## Films with (001) faces, calculated surface energy, work function, mean nearest-neighbour distance and density of states near the Fermi level

The table below lists the surface energy, work function, mean nearest-neighbour distance and density of states near the Fermi level of 9 films with (001) faces, all calculated with LDA in VASP 6.6.1.

| crystal | crystal structure | film | surface energy (J/m²) | work function (eV) | mean nearest-neighbour distance (Å) | DOS within 0.2 eV of the Fermi level (states/eV per atom) |
|---|---|---|---|---|---|---|
| NiSi(001) | Pnma | 13.7 Å | 2.2 | 4.64 | 2.243 | 0.38 |
| VO2(001) | rutile | 8.2 Å | 1.5 | 5.02 | 1.807 | 0.51 |
| Co2NiSi6(001) | Immm | 22.5 Å | 2.0 | 5.16 | 2.281 | 0.31 |
| HfC(001) | rock salt | 11.4 Å | 2.1 | 4.49 | 2.246 | 0.15 |
| CuS(001) | Cmcm | 21.1 Å | 0.8 | 4.00 | 2.163 | 0.22 |
| Ru(001) | fcc | 13.1 Å | 3.6 | 5.26 | 2.600 | 1.30 |
| ScZr2C3(001) | I4/mmm | 13.8 Å | 2.0 | 4.66 | 2.276 | 0.44 |
| VNi2(001) | Immm | 3.7 Å | 3.3 | 5.35 | 2.466 | 2.03 |
| Pt(001) | fcc | 11.7 Å | 2.4 | 6.05 | 2.732 | 1.84 |

Density of states near the Fermi level and work function broadly go together here: a higher density of states near the Fermi level usually comes with a larger work function. It does not hold for ScZr2C3(001) against Co2NiSi6(001): density of states near the Fermi level 0.44 states/eV per atom against 0.31 states/eV per atom, but work function 4.66 eV against 5.16 eV, so the work function of ScZr2C3(001) is smaller. The work function is largest for Pt(001) (6.05 eV) and smallest for CuS(001) (4.00 eV).